This table holds the calculated minimum optical phonon frequency and elastic constant C33 of 13 crystals of three elements. The calculations were done in UPET at the PET-MAD-S 1.6 level. Unlike the other columns, the mean atomic mass is simply worked out from the formula.

```
crystal   structure  min. optical phonon at Γ (cm⁻¹)  C33 (GPa)  mean atomic mass (u)
Na6CS         P-6m2                          -115.52         46                 22.75
Ga2PN          P3m1                           102.13        258                 46.11
K5ICl4       P4/mmm                           -48.68         45                 46.42
NaInCl4        R-3m                           -86.59         38                 46.60
Al5Sb2P3        R3m                            42.55        138                 47.14
Zn5TeS4        R-3m                            13.78        153                 58.27
CdCuSi     P6_3/mmc                            22.74         71                 68.01
TiWC           P3m1                           171.76        430                 81.24
Cd5TeS4         R3m                            25.09         84                 81.79
Hf3P2S3       P-62m                            51.39        168                 86.70
AlIn5As6      P-4m2                            40.26         81                 87.55
TaWGe4       P4/mmm                           119.22        373                109.22
ZnSiBi2        P3m1                            36.57         75                127.86
```

In most cases, the crystal with the higher elastic constant C33 also has the higher minimum optical phonon frequency. An exception: Zn5TeS4 has an elastic constant C33 of 153 GPa and AlIn5As6 one of 81 GPa, so the elastic constant C33 of Zn5TeS4 is higher. Even so, the minimum optical phonon frequency of Zn5TeS4 (13.78 cm⁻¹) is lower than that of AlIn5As6 (40.26 cm⁻¹). TiWC has the highest elastic constant C33 of all entries (430 GPa), while NaInCl4 has the lowest (38 GPa).

When a phonon frequency appears with a minus sign, read it as an imaginary frequency. The structure is then not stable in this form.